**Table of ionisation energy, electron affinity and band gap for films that contain phosphorus**

The data cover 6 films that contain phosphorus. For each one the table gives the ionisation energy, electron affinity and band gap. We calculated them with SCAN, using GPAW. Structure relaxation was done with r2SCAN prior to the calculations listed here.

```
crystal           crystal structure                   film  ionisation energy (eV)  electron affinity (eV)  band gap (eV)
Al3AsPN(11-20)                 P3m1                  7.3 Å                    5.51                     3.8            1.7
Cd2PCl(11-20)                  P3m1                  6.4 Å                    5.58                     4.2            1.4
Al2SbP(110)                       –  9 Å, P at the surface                    5.27                     4.2            1.0
Al2GaAsP2(11-20)               P3m1                  5.9 Å                    5.71                     5.0            0.7
Ga3As2P(010)                   Imm2                  5.9 Å                    5.42                     4.8            0.6
AlGeP(11-20)                   P3m1                  9.8 Å                    5.26                     4.7            0.5
```

Among these crystals, the band gap of Al3AsPN(11-20) is largest, at 1.7 eV. The band gap of AlGeP(11-20) is smallest, at 0.5 eV. The table shows a trend. Where the electron affinity is larger, the band gap is mostly smaller. Compare Al2GaAsP2(11-20) and AlGeP(11-20). Al2GaAsP2(11-20) has the larger electron affinity, 5.0 eV against 4.7 eV. But its band gap is larger, 0.7 eV against 0.5 eV.